**Calculated band gaps for crystals that contain selenium**

For 10 crystals that contain selenium, the band gaps were calculated with LAK. The calculations were done in VASP 6.6.1. The table shows the results. The structures used here come from an earlier relaxation with PBE. The mean atomic mass column was not calculated. It comes from the formula of each crystal.

| crystal | structure | mean atomic mass (u) | band gap (eV) |
|---|---|---|---|
| Pd2TeSe | P-6m2 | 104.9 | 0.000 |
| MgZnSe2 | P3m1 | 61.9 | 2.506 |
| Ge2Sn4Te5Se | P3m1 | 111.4 | 0.412 |
| Ti3Se2O4 | C2 | 40.6 | 1.771 |
| GaAgSeS | I2_12_12_1 | 72.2 | 1.361 |
| TaVSe5 | C2/m | 89.5 | 0.000 |
| BiSbSe3 | Immm | 113.5 | 0.000 |
| RuMoTe2Se2 | P2/m | 101.7 | 0.000 |
| ZrAl2PbSe6 | I-42m | 82.6 | 0.230 |
| CdW6SiSe6 | P-6 | 122.7 | 0.000 |

The band gap and the mean atomic mass seem to move in opposite directions. There may be exceptions to this. One exception can be seen when Ge2Sn4Te5Se is compared with TaVSe5. Ge2Sn4Te5Se has the larger band gap, 0.412 eV against 0.000 eV. But its mean atomic mass is higher, 111.4 u against 89.5 u.